Computed distance to the site's neighbours, substitution energy and density of states near the Fermi level: indium-doped crystals that contain tellurium

PBEsol calculations in VASP give the distance to the site's neighbours, substitution energy and density of states near the Fermi level shown below for 7 indium-doped crystals that contain tellurium.

```
crystal,crystal structure,defect,mean distance to neighbours (Å),substitution energy (eV),DOS within 0.4 eV of the Fermi level (states/eV per atom)
CdSiTeC,R3m,"In-doped, cell of 28 atoms",2.2189,-0.690,0.2
ReMoTe2S2,Imm2,"In-doped, cell of 24 atoms",2.6318,1.508,0.4
Hg2TeS,R3m,"In-doped, cell of 28 atoms",2.7050,-0.511,0.1
ZnAu2SnTe4,I-42m,"In-doped, cell of 32 atoms",2.8141,-0.476,0.3
PdTe,NiAs type,"In-doped, cell of 32 atoms",2.9131,0.804,0.5
GeSb2Te4,R-3m,"In-doped, cell of 28 atoms",3.0036,-0.473,0.4
ScTe,NiAs type,"In-doped, cell of 36 atoms",3.0663,2.337,0.8
```

Where the density of states near the Fermi level is higher, the distance to the site's neighbours is usually larger too. This does not hold for In-doped ReMoTe2S2 and In-doped ZnAu2SnTe4. Although In-doped ReMoTe2S2 has the higher density of states near the Fermi level (0.4 states/eV per atom against 0.3 states/eV per atom), its distance to the site's neighbours of 2.6318 Å is smaller than the 2.8141 Å of In-doped ZnAu2SnTe4. Neutral defects only. Atoms are exchanged with the pure elements.